Calculated gap between filled and empty levels and maximum atomic spin moment of silver-doped crystals

This table contains gap between filled and empty levels and maximum atomic spin moment of 10 silver-doped crystals. The values come from r2SCAN calculations run in VASP 6.6.1. The geometries were taken from a previous relaxation with PBEsol.

```
crystal,crystal structure,defect,gap between filled and empty levels (eV),max. spin moment of an atom (μB)
MnO,R-3m,"Ag-doped, −3.6% biaxial strain in the (0001) plane, cell of 28 atoms",0.00,4.4
Cs2HgS2,Pbam,"Ag-doped, cell of 30 atoms",0.27,0.2
GeO2,Pbcn,"Ag-doped, cell of 24 atoms",0.06,0.4
SiGeO4,C222_1,"Ag-doped, cell of 24 atoms",0.00,0.2
MnCuO2,P-1,"Ag-doped, cell of 32 atoms",0.78,3.7
HfSiO4,F-43m,"Ag-doped, cell of 24 atoms",0.02,0.2
SrCdF4,R-3m,"Ag-doped, cell of 24 atoms",1.20,0.6
CdHClO,P6_3mc,"Ag-doped, cell of 32 atoms",0.00,0.4
Cs2PdF6,Fm-3m,"Ag-doped, cell of 36 atoms",0.00,0.4
Mg4H7F,Amm2,"Ag-doped, cell of 24 atoms",0.33,0.3
```

Gap between filled and empty levels and maximum atomic spin moment show no consistent connection in these data.